Calculated values of density, band gap and mean nearest-neighbour distance for crystals of space group Pm that contain nitrogen

For 8 crystals of space group Pm that contain nitrogen, the following table gives the density, band gap and mean nearest-neighbour distance. These values come from calculations with GFN1-xTB, carried out in tblite. Unlike the other columns, the mean atomic mass is not computed from the calculations. It is fixed by the formula alone.

```
crystal	density (g/cm³)	band gap (eV)	mean atomic mass (u)	mean nearest-neighbour distance (Å)
HfSi4PbN8	5.63	1.3	43.6	1.79
ZrHfSi4N8	4.54	1.4	35.3	1.79
HfSi5N8	4.25	1.8	30.8	1.77
HfSi4CN8	4.46	1.5	29.6	1.69
ZrSi4GeN8	3.85	1.8	27.7	1.78
B2AsN	4.63	0.0	27.6	1.69
Si5GeN8	3.33	3.9	23.2	1.77
B4AsPN2	3.92	0.5	22.1	1.71
```

Si5GeN8 stands out with a band gap of 3.9 eV, the largest in the table, while the band gap of B2AsN, at 0.0 eV, is the smallest. The table suggests that the band gap runs against the density, so that a higher density generally goes along with a smaller band gap. ZrHfSi4N8 and B4AsPN2 run against this tendency. ZrHfSi4N8 has the higher density (4.54 g/cm³ against 3.92 g/cm³), while its band gap of 1.4 eV is larger than the 0.5 eV of B4AsPN2.